Computed lattice parameter c, density and minimum optical phonon frequency across crystals with the rutile structure

We report the lattice parameter c, density and minimum optical phonon frequency of 10 crystals with the rutile structure, calculated at the SevenNet-0 level with SevenNet.

```
crystal  c (Å)  density (g/cm³)  min. optical phonon at Γ (cm⁻¹)
MgF2     3.086              3.1                            99.53
MnF2     3.352              3.7                            71.95
FeF2     3.325              4.1                            79.42
VO2      2.956              4.4                            15.37
NiF2     3.089              4.7                            71.24
ZnF2     3.187              4.7                            65.62
PdF2     3.483              5.6                            42.10
SnO2     3.242              6.6                           109.41
RuO2     3.136              6.8                           137.90
TaO2     2.882              9.8                            56.79
```

No clear trend links the minimum optical phonon frequency to the lattice parameter c within this table. RuO2 shows the highest minimum optical phonon frequency in the table, at 137.90 cm⁻¹, while VO2 shows the lowest, at 15.37 cm⁻¹.